## Table of longitudinal speed of sound and heat capacity at 300 K for crystals of three elements

This table covers 12 crystals of three elements. For each of them it gives the longitudinal speed of sound and heat capacity at 300 K. The values come from PBEsol calculations run in VASP.

```
crystal                longitudinal speed of sound (km/s)  isobaric heat capacity at 300 K (J/(K·mol of atoms))
Al2GaN3 (P-3m1)                                      9.82                                                 17.76
K2AuSb (Cmcm)                                        2.47                                                 25.55
La4SbAs3 (Pm-3m)                                     4.34                                                 24.57
MgTiB4 (Pmmm)                                       11.29                                                 15.57
Ta2VN3 (P-6m2)                                       7.40                                                 18.24
Al4Ni3Os (Im-3m)                                     6.19                                                 22.82
K2AgP (Cmcm)                                         3.58                                                 24.86
TaNbP2 (Pc)                                          6.47                                                 21.52
CuPtSb2 (P-3m1)                                      3.83                                                 25.00
TaRuSb (half-Heusler)                                5.03                                                 23.66
ZnHgSe2 (R3m)                                        3.45                                                 24.08
Zn3CdO4 (Cm)                                         5.32                                                 20.53
```

In most pairs of crystals, the one with the higher longitudinal speed of sound has the lower heat capacity at 300 K. CuPtSb2 and ZnHgSe2 go against this tendency. CuPtSb2 has the higher longitudinal speed of sound, 3.83 km/s against 3.45 km/s. Yet its heat capacity at 300 K is higher, 25.00 J/(K·mol of atoms) against 24.08 J/(K·mol of atoms).

The mean heat capacity at 300 K is 24.70 J/(K·mol of atoms) for the 4 crystals that contain antimony. For the rest it is 20.67 J/(K·mol of atoms). Sorted by heat capacity at 300 K, the table starts with MgTiB4 at 15.57 J/(K·mol of atoms). It ends with K2AuSb at 25.55 J/(K·mol of atoms).